**Density and mean nearest-neighbour distance computed for a set of crystals of space group C2/m that contain indium**

The table lists density and mean nearest-neighbour distance for 6 crystals of space group C2/m that contain indium, calculated with PET-OMAD-S in UPET. The mean atomic mass depends only on the formula of a crystal and is therefore not part of the calculated results.

| crystal | mean atomic mass (u) | density (g/cm³) | mean nearest-neighbour distance (Å) |
|---|---|---|---|
| InAg7O4 | 77.83 | 7.5 | 2.0925 |
| In | 114.82 | 7.4 | 3.2936 |
| GaInN2 | 53.14 | 7.8 | 2.0920 |
| GaInAs2 | 83.60 | 6.7 | 2.6955 |
| GaInSb2 | 107.02 | 7.2 | 2.8659 |
| GaInP2 | 61.62 | 5.6 | 2.5922 |

There is a general tendency for a larger mean nearest-neighbour distance to go with a higher mean atomic mass. The tendency does not hold for GaInP2 and InAg7O4. Although the mean nearest-neighbour distance of GaInP2 is larger (2.5922 Å compared with 2.0925 Å), its mean atomic mass of 61.62 u is lower than the 77.83 u of InAg7O4. Of all the entries, In reaches the largest mean nearest-neighbour distance and GaInN2 the smallest, with 3.2936 Å and 2.0920 Å respectively.